Using the unnamed code at the PBEsol level, we obtain the Drude plasma energy and density of 14 crystals that contain nitrogen, listed in the table.

```
crystal,Drude plasma energy (eV),density (g/cm³)
NbN (WC type),1.7,8.33
In3AsN2 (P3m1),2.3,6.49
Ti3CN (R3m),3.0,4.97
Hf3N2 (R-3m),3.2,13.75
Ta2VCN2 (Pm),3.6,11.73
VRuN2 (P-6m2),5.1,8.30
ZrMo2CN2 (Imm2),5.1,8.26
WMoN (I4_1md),5.3,13.75
LaN2 (fluorite),5.5,5.82
TaMoCN (R3m),5.7,11.83
YZrN2 (R-3m),6.2,6.73
ScHfN2 (R-3m),6.8,9.28
HfTaCN (R3m),7.0,14.24
ZrTi2N3 (P-3m1),7.1,6.26
```

Comparing the density with the Drude plasma energy, we see no consistent pattern. For the 3 crystals that contain tantalum, the mean density is 12.60 g/cm³, compared with 8.36 g/cm³ for the rest. HfTaCN has the highest density in the table (14.24 g/cm³), and Ti3CN has the lowest density (4.97 g/cm³).